For 10 point defects in crystals that contain oxygen we calculated the maximum atomic spin moment and gap between filled and empty levels with RPBE, using SIESTA. The results are collected in the table below. Before these calculations, all structures had been relaxed with r2SCAN.

\begin{tabular}{lrrrr}
\hline
crystal & crystal structure & defect & max. spin moment of an atom (μB) & gap between filled and empty levels (eV) \\
\hline
NaNO3 & R-3c & N interstitial, cell of 31 atoms & 0.331 & 0.906 \\
SrLaAlO4 & I4mm & Pb-doped, cell of 35 atoms & 0.261 & 0.218 \\
La2Ti2O7 & Fd-3m & Li interstitial, cell of 45 atoms & 0.399 & 0.000 \\
Ge2SnO6 & C2/c & Bi-doped, cell of 36 atoms & 0.205 & 0.079 \\
ScGaCu2O4 & P-3m1 & Zn-doped, cell of 32 atoms & 0.102 & 0.000 \\
BiFeO3 & R3c & Bi vacancy, cell of 39 atoms & 3.767 & 0.000 \\
SrBiClO2 & Cmcm & 25\% Se & 0.459 & 0.297 \\
Zr2HfTiO8 & I-4 & Ti vacancy, cell of 47 atoms & 0.760 & 0.269 \\
Mg3Al2O6 & R3m & Mg vacancy (site 2 of 3), cell of 43 atoms & 0.574 & 0.328 \\
Ba2LaTaO6 & R-3 & Ta interstitial, cell of 31 atoms & 0.488 & 0.280 \\
\hline
\end{tabular}

There is no clear connection here between gap between filled and empty levels and maximum atomic spin moment.